**Survey of crystals that contain copper with respect to density and formation energy**

Calculations with PBE in Quantum ESPRESSO 7.5 were carried out for 11 crystals that contain copper. The table gives the resulting density and formation energy. The mean atomic mass requires no calculation of the crystal, as it is fixed by the chemical formula.

| crystal | density (g/cm³) | mean atomic mass (u) | formation energy (eV/atom) |
|---|---|---|---|
| Cu2SO5 (C2/m) | 3.905 | 29.89 | -0.8927 |
| Al5Ni3Cu2 (P4/mmm) | 5.789 | 43.81 | -0.4775 |
| Cu7AgO4 (C2/m) | 6.164 | 51.39 | -0.3620 |
| AlCu2Rh (P4/mmm) | 8.267 | 64.25 | -0.4389 |
| CoNiCuGe2 (Pm) | 8.274 | 65.29 | -0.1746 |
| Cu5Br4Cl (I4/mmm) | 5.819 | 67.28 | -0.1450 |
| Zn3CuAg (P3m1) | 7.533 | 73.51 | 0.0117 |
| Cu2AuAsSe2S2 (Cmm2) | 5.900 | 77.63 | -0.0648 |
| In3Cu7 (C2) | 8.714 | 78.93 | 0.0673 |
| GaCu3Ag3Sb (R3m) | 8.771 | 88.22 | 0.1230 |
| Mn2In8CuAu (P422) | 8.355 | 107.41 | 0.0225 |

The formation energy ranges from -0.8927 eV/atom for Cu2SO5 to 0.1230 eV/atom for GaCu3Ag3Sb. A higher formation energy mostly goes together with a higher mean atomic mass in this table. Not every pair follows the trend, however. Cu7AgO4 has a higher formation energy than AlCu2Rh, with -0.3620 eV/atom compared with -0.4389 eV/atom, but its mean atomic mass of 51.39 u is lower than the 64.25 u of AlCu2Rh. The calculations give no indication of whether each of these crystals can be produced. Some of them have so far been described only in theory.